This table gathers maximum shift of a host atom, density of states near the Fermi level and outward shift of the neighbours for 12 point defects in crystals that contain phosphorus. All of them came from PBEsol calculations run in the unnamed code.

```
crystal    crystal structure                                                                 defect  max. shift of a host atom (Å)  DOS within 0.4 eV of the Fermi level (states/eV per atom)  mean outward shift of neighbours (Å)
WP2                     C2/m                              P vacancy (6-fold site), cell of 35 atoms                            0.2                                                      0.396                                 -0.02
CsMn2P2               I4/mmm                                            P vacancy, cell of 24 atoms                            0.1                                                      0.669                                 -0.01
AlP                NiAs type                                     Al-on-P antisite, cell of 72 atoms                            0.2                                                      0.153                                  0.21
TaNbP2                    Cm                       P-on-Ta antisite (site 1 of 3), cell of 36 atoms                            0.1                                                      0.332                                  0.00
SrCaCu2P2              P-3m1                                           Ca vacancy, cell of 23 atoms                            0.1                                                      0.223                                 -0.03
MnNiP                  P-62m                    P vacancy (next to 3 Mn and 6 Ni), cell of 26 atoms                            0.1                                                      0.629                                 -0.05
In2SbP                   R3m                                            P vacancy, cell of 27 atoms                            1.5                                                      0.283                                 -0.38
Ga4Sb2AsP                 Cm                      Ga-on-Sb antisite (site 1 of 2), cell of 32 atoms                            0.2                                                      0.153                                 -0.17
Cr2WP3                 P-6m2                             P vacancy (next to 6 Cr), cell of 23 atoms                            0.1                                                      0.707                                  0.04
Ca3As2P                P-62m                             Ca vacancy (site 2 of 2), cell of 35 atoms                            0.1                                                      0.270                                  0.06
Co2P                  I4/mmm  Co vacancy, +1.5% biaxial strain in the (001) plane, cell of 23 atoms                            0.1                                                      0.632                                  0.03
NbAsP                   C2/m                                    As-on-Nb antisite, cell of 36 atoms                            0.2                                                      0.254                                  0.09
```

Across these crystals, the maximum shift of a host atom and the outward shift of the neighbours appeared to vary independently. No crystal in the table exceeded the outward shift of the neighbours of the Al-on-P antisite in AlP, which came to 0.21 Å, and none fell below the -0.38 Å of the P vacancy in In2SbP.